All surface energy, band gap, mean nearest-neighbour distance and density of states near the Fermi level values for the 8 films with (100) faces that contain bismuth below were calculated in the unnamed plane-wave code at the PBEsol level.

| crystal | crystal structure | film | surface energy (J/m²) | band gap (eV) | mean nearest-neighbour distance (Å) | DOS within 0.2 eV of the Fermi level (states/eV per atom) |
|---|---|---|---|---|---|---|
| InBiS2(100) | P2_1/m | 12.5 Å | 0.253 | 0.000 | 2.5885 | 0.12 |
| AlGa4Bi5(100) | Imm2 | 6.7 Å | 0.433 | 0.000 | 2.7393 | 0.16 |
| In5Bi2P3(100) | I-4m2 | 6.6 Å | 0.482 | 0.000 | 2.6234 | 0.17 |
| InAu3BiSb(100) | P2_1/m | 14.8 Å | 0.517 | 0.000 | 2.7752 | 0.40 |
| Ni4BiAs3(100) | Imm2 | 5.5 Å | 1.064 | 0.000 | 2.3352 | 0.48 |
| ThBiSe(100) | P4/nmm | 10.8 Å | 0.629 | 0.000 | 3.0037 | 0.54 |
| CaMnBi2(100) | P4/nmm | 6.8 Å | 0.661 | 0.000 | 2.9101 | 0.69 |
| ThBi2(100) | P4/nmm | 6.8 Å | 1.037 | 0.000 | 3.1965 | 0.89 |

The surface energy is highest for Ni4BiAs3(100), at 1.064 J/m², and lowest for InBiS2(100), at 0.253 J/m². The surface energy and the density of states near the Fermi level tend to rise together: where the surface energy is higher, the density of states near the Fermi level is mostly higher too.

The tendency does not hold for every pair. Ni4BiAs3(100) has the higher surface energy (1.064 J/m² against 0.661 J/m² for CaMnBi2(100)), yet its density of states near the Fermi level of 0.48 states/eV per atom is lower than that of CaMnBi2(100), at 0.69 states/eV per atom. A mean surface energy of 0.417 J/m² is found for the 3 crystals that contain indium, against 0.765 J/m² for all other entries.